Band gap, ionisation energy and surface energy of films that contain magnesium

What follows are the calculated band gap, ionisation energy and surface energy of 17 films that contain magnesium. The method was r2SCAN, and the program was the unnamed code.

<table>
<tr><th>crystal</th><th>crystal structure</th><th>film</th><th>band gap (eV)</th><th>ionisation energy (eV)</th><th>surface energy (J/m²)</th></tr>
<tr><td>Mg2SnS3(010)</td><td>Immm</td><td>5.5 Å</td><td>2.436</td><td>5.09</td><td>0.155</td></tr>
<tr><td>MgCdTe2(11-20)</td><td>P3m1</td><td>4.6 Å</td><td>3.066</td><td>6.06</td><td>0.270</td></tr>
<tr><td>MgZn2Cd2Te5(11-20)</td><td>R3m</td><td>8.9 Å</td><td>2.190</td><td>5.63</td><td>0.273</td></tr>
<tr><td>BaMgF4(010)</td><td>Cmc2_1</td><td>14.6 Å</td><td>7.609</td><td>8.52</td><td>0.373</td></tr>
<tr><td>MgCdS2(11-20)</td><td>P3m1</td><td>6.1 Å</td><td>3.053</td><td>6.43</td><td>0.558</td></tr>
<tr><td>MgS2(11-20)</td><td>R-3m</td><td>15.9 Å</td><td>1.400</td><td>5.33</td><td>0.673</td></tr>
<tr><td>Mg6Se5S(010)</td><td>C2/m</td><td>11.5 Å</td><td>1.834</td><td>5.23</td><td>0.777</td></tr>
<tr><td>CaMg2Sb2(10-11)</td><td>P-3m1</td><td>14.2 Å</td><td>1.212</td><td>5.15</td><td>0.827</td></tr>
<tr><td>MgSiP2(110)</td><td>I-42d</td><td>16.2 Å</td><td>1.400</td><td>5.63</td><td>0.899</td></tr>
<tr><td>Mg2C(111)</td><td>antifluorite</td><td>15.7 Å</td><td>1.088</td><td>3.01</td><td>0.966</td></tr>
<tr><td>Mg3Zn2O5(010)</td><td>Immm</td><td>4.3 Å</td><td>2.931</td><td>5.31</td><td>0.983</td></tr>
<tr><td>MgTiO3(11-20)</td><td>R3c</td><td>5.1 Å</td><td>3.737</td><td>6.95</td><td>1.414</td></tr>
<tr><td>MgSb2O6(100)</td><td>P4_2/mnm</td><td>4.7 Å</td><td>2.390</td><td>8.41</td><td>1.465</td></tr>
<tr><td>MgO(11-20)</td><td>wurtzite</td><td>9.9 Å</td><td>3.791</td><td>5.87</td><td>1.553</td></tr>
<tr><td>MgSc2GeO6(010)</td><td>P2_1/c</td><td>8.0 Å</td><td>3.537</td><td>6.58</td><td>1.628</td></tr>
<tr><td>Mg3N2(11-20)</td><td>R-3c</td><td>8.1 Å</td><td>0.758</td><td>2.95</td><td>1.680</td></tr>
<tr><td>MgZn4O5(100)</td><td>C2/m</td><td>4.3 Å</td><td>0.207</td><td>5.08</td><td>2.176</td></tr>
</table>

- Look down the table, and a pattern appears. A larger band gap generally goes with a higher ionisation energy.
- Compare MgO(11-20) with MgSb2O6(100). The band gap is 3.791 eV for MgO(11-20) and 2.390 eV for MgSb2O6(100). The ionisation energy is 5.87 eV for MgO(11-20) and 8.41 eV for MgSb2O6(100). So MgO(11-20) has the larger band gap but the lower ionisation energy.
- One more pair runs against the pattern, Mg2SnS3(010) and MgSiP2(110). Of the two, Mg2SnS3(010) has the larger band gap, 2.436 eV against 1.400 eV. Its ionisation energy is still lower, at 5.09 eV compared with 5.63 eV for MgSiP2(110).
- Of all the crystals here, BaMgF4(010) has the highest ionisation energy, at 8.52 eV. Mg3N2(11-20) has the lowest, at 2.95 eV.
- A similar band gap does not guarantee a similar ionisation energy. Mg2SnS3(010) and MgSb2O6(100) show this, with band gap values of 2.436 eV and 2.390 eV but ionisation energy values of 5.09 eV and 8.41 eV.